This page collects the calculated maximum atomic spin moment, density of states near the Fermi level and work function of 19 films that contain manganese, obtained with r2SCAN in VASP 6.6.1. Structures come from an earlier relaxation with PBEsol.

\begin{tabular}{lrrrrr}
\hline
crystal & crystal structure & film & max. spin moment of an atom (μB) & DOS within 0.2 eV of the Fermi level (states/eV per atom) & work function (eV) \\
\hline
MnFe6(100) & C2/m & 13.1 Å & 2.9 & 0.8 & 4.28 \\
Ba2TiMnSe6(10-10) & P-3m1 & 18.0 Å & 3.1 & 0.3 & 4.15 \\
MnAlGe(100) & P4/nmm & 9.6 Å & 3.2 & 0.4 & 4.64 \\
Mn2Ga5(100) & P4/mbm & 13.0 Å & 3.4 & 0.4 & 4.22 \\
MnAl(101) & P4/mmm & 6.4 Å & 3.4 & 0.6 & 4.74 \\
MgMn2InGe2(100) & – & 8 Å, In at the surface & 3.5 & 0.5 & 4.59 \\
LiMnAs(100) & P4/nmm & 3.8 Å & 3.5 & 0.4 & 3.41 \\
LaMn2Si2(101) & I4/mmm & 3.7 Å & 3.6 & 0.8 & 4.69 \\
MnCo(110) & CsCl type & 7.9 Å & 3.7 & 0.9 & 4.54 \\
Mn3Sb2As(10-10) & – & 10 Å, As at the surface & 3.7 & 0.4 & 4.71 \\
BaMn2Sb2(101) & I4/mmm & 4.2 Å & 3.8 & 0.4 & 4.07 \\
Mn2FeNi(110) & P4/mmm & 4.0 Å & 3.9 & 0.6 & 4.11 \\
MnFeCo(100) & I4mm & 5.6 Å & 3.9 & 0.7 & 3.88 \\
Mn2CoPd(110) & P4/mmm & 8.3 Å & 4.0 & 0.4 & 4.44 \\
MnNi2Sn(110) & Heusler & 4.2 Å & 4.0 & 0.6 & 4.48 \\
MnNi2Sb(110) & Heusler & 4.2 Å & 4.1 & 0.6 & 4.32 \\
MnGaNi2(100) & I4/mmm & 3.7 Å & 4.1 & 0.6 & 4.26 \\
MnAu2(001) & I4/mmm & 17.4 Å & 4.2 & 0.3 & 4.73 \\
MnPd(110) & CsCl type & 8.7 Å & 4.2 & 0.5 & 4.43 \\
\hline
\end{tabular}

Of the crystals, 4 contain nickel. Their mean maximum atomic spin moment is 4.0 μB, against 3.6 μB for the others. Across these crystals, maximum atomic spin moment and density of states near the Fermi level do not follow each other in any clear way.